For each of 19 crystals of space group I4/m, the table gives band gap, volume per atom and density. These are PBE results obtained with VASP.

| crystal | band gap (eV) | volume per atom (Å³) | density (g/cm³) |
|---|---|---|---|
| Ba2CaTeO6 | 3.080 | 15.30 | 5.84 |
| Ba2CaWO6 | 2.894 | 15.20 | 6.50 |
| Mg2ZrTiO6 | 2.518 | 11.64 | 4.05 |
| Mg2ZrHfO6 | 2.032 | 12.55 | 5.48 |
| Li4SnO4 | 1.517 | 11.44 | 3.39 |
| Li4WO4 | 0.000 | 10.47 | 4.86 |
| Ba2CuWO6 | 0.000 | 13.91 | 7.38 |
| Sr2TiMoS6 | 0.000 | 21.29 | 3.99 |
| Ni4Mo | 0.000 | 11.69 | 9.40 |
| Nb5Cu4Si4 | 0.000 | 14.55 | 7.30 |
| ZnCu4 | 0.000 | 12.40 | 8.56 |
| La2ScTiO6 | 0.000 | 12.92 | 6.00 |
| Sr2TiOsS6 | 0.000 | 20.80 | 4.84 |
| NiIr4Si10 | 0.000 | 15.14 | 8.10 |
| Ni4W | 0.000 | 11.74 | 11.84 |
| KIr4O8 | 0.000 | 12.56 | 9.52 |
| Na4TaO4 | 0.000 | 15.70 | 3.96 |
| Sr2TiNbO6 | 0.000 | 12.79 | 5.35 |
| Sr2MgReS6 | 0.000 | 21.91 | 4.38 |

For these crystals, density and volume per atom are not related in any evident way. Mean atomic mass (u) over volume per atom (Å³) gives density. A factor of 1.6605 converts the result to g/cm³. Although Li4WO4 and Sr2TiOsS6 are nearly equal in density, at 4.86 g/cm³ and 4.84 g/cm³, their volume per atom differs clearly, at 10.47 Å³ and 20.80 Å³.